**Computed mean nearest-neighbour distance and density for a set of crystals that contain tungsten**

For 10 crystals that contain tungsten, the table reports mean nearest-neighbour distance and density as obtained from calculations with r2SCAN. These calculations were carried out in VASP. The mean atomic mass is not a calculated result. It follows directly from the chemical formula.

<table>
<tr><th>crystal</th><th>structure</th><th>mean nearest-neighbour distance (Å)</th><th>mean atomic mass (u)</th><th>density (g/cm³)</th></tr>
<tr><td>WPO5</td><td>P4/nmm</td><td>1.6367</td><td>42</td><td>6.11</td></tr>
<tr><td>W3MoO12</td><td>Pmmm</td><td>1.9006</td><td>52</td><td>6.33</td></tr>
<tr><td>V7WCN5</td><td>Amm2</td><td>2.0108</td><td>44</td><td>7.49</td></tr>
<tr><td>Zn5CdW2N8</td><td>P1</td><td>1.9458</td><td>57</td><td>7.49</td></tr>
<tr><td>TiW3Si2C6</td><td>P31m</td><td>1.9492</td><td>61</td><td>8.33</td></tr>
<tr><td>Nb4WC5</td><td>R-3m</td><td>2.2253</td><td>62</td><td>9.11</td></tr>
<tr><td>WP2</td><td>I4/mcm</td><td>2.3394</td><td>82</td><td>9.33</td></tr>
<tr><td>TaNbWP3</td><td>Amm2</td><td>2.4907</td><td>92</td><td>9.92</td></tr>
<tr><td>WMo5</td><td>C2/m</td><td>2.7317</td><td>111</td><td>11.67</td></tr>
<tr><td>W2Ge</td><td>I4/mcm</td><td>2.5775</td><td>147</td><td>15.94</td></tr>
</table>

WMo5 shows the largest mean nearest-neighbour distance in the table, with 2.7317 Å. WPO5 lies at the other end, with 1.6367 Å. Where the mean nearest-neighbour distance is larger, the density is usually higher as well. One exception concerns V7WCN5 and TiW3Si2C6. Of the two, V7WCN5 has the larger mean nearest-neighbour distance, at 2.0108 Å compared with 1.9492 Å. Its density of 7.49 g/cm³ is nevertheless lower than the 8.33 g/cm³ found for TiW3Si2C6.